### Table of density, volume per atom and minimum direct gap for crystals of space group R-3

In this round I calculated density, volume per atom and minimum direct gap for 7 crystals of space group R-3 using SIESTA with optB88-vdW, and I list the values here. Mean atomic masses follow from the formulas alone. They are not output of the calculations.

| crystal | density (g/cm³) | volume per atom (Å³) | minimum direct gap (eV) | mean atomic mass (u) |
|---|---|---|---|---|
| Ba2TaBiO6 | 7.808 | 16.2 | 2.66 | 76 |
| KNbO3 | 3.929 | 15.2 | 3.87 | 36 |
| NaNbO3 | 4.181 | 13.0 | 3.91 | 33 |
| MgGeO3 | 4.712 | 10.2 | 3.42 | 29 |
| CdTiO3 | 5.699 | 12.1 | 3.05 | 42 |
| LiNbO3 | 4.348 | 11.3 | 3.77 | 30 |
| CsSbF6 | 4.328 | 17.7 | 4.40 | 46 |

Broadly, a crystal with a higher density has a smaller minimum direct gap in these results. The trend does not hold for CsSbF6 and KNbO3. Although the density of CsSbF6 is higher (4.328 g/cm³ compared with 3.929 g/cm³), its minimum direct gap of 4.40 eV is larger than the 3.87 eV of KNbO3. The density ranges from 3.929 g/cm³ for KNbO3 to 7.808 g/cm³ for Ba2TaBiO6.